For 14 point defects in crystals that contain silicon, the change in volume per atom and distance to the site's neighbours listed in the table are results of calculations carried out with VASP 6.6.1 at the r2SCAN level.

| crystal | crystal structure | defect | change in volume (%) | mean distance to neighbours (Å) |
|---|---|---|---|---|
| SiO2 | P4_2/mnm | B-doped, cell of 24 atoms | 1.361 | 1.9200 |
| Si5GeC4 | Cm | N-doped, cell of 30 atoms | -0.512 | 1.9513 |
| MoSiC2 | R3m | Al-doped, cell of 28 atoms | 1.095 | 2.0324 |
| Si5GeN8 | Pm | Se-doped, cell of 28 atoms | 5.513 | 2.2902 |
| Si3Sn | P2/m | 16.7% P | -1.455 | 2.4767 |
| Si5Ge7 | Cm | 20% In | 4.957 | 2.5908 |
| PtSi | Pnma | 6.25% Al | 0.046 | 2.6411 |
| Si4Sn | C2/m | Bi-doped, cell of 30 atoms | 0.465 | 2.6923 |
| HfReSi | P-62m | 11.1% Ga | 0.514 | 2.7070 |
| Si4Ge3Sn5 | P3m1 | 6.67% Sb | 0.745 | 2.7191 |
| Si | diamond | Cl-doped, cell of 32 atoms | 1.742 | 2.7326 |
| ZrCuSi2 | P4/nmm | 25% Hf | -0.662 | 2.8540 |
| ZrCo2Si2 | I4/mmm | W-doped, cell of 25 atoms | -1.931 | 2.9263 |
| TiMoSi | Ima2 | 25% Ta | 1.449 | 2.9601 |

Within this table, the change in volume per atom and the distance to the site's neighbours show no clear relation to each other. At one end of the range of changes in volume per atom stands Se-doped Si5GeN8 with 5.513 %, at the other W-doped ZrCo2Si2 with -1.931 %. For the 4 crystals that contain germanium, the mean change in volume per atom comes to 2.676 %, and for the remaining crystals to 0.262 %.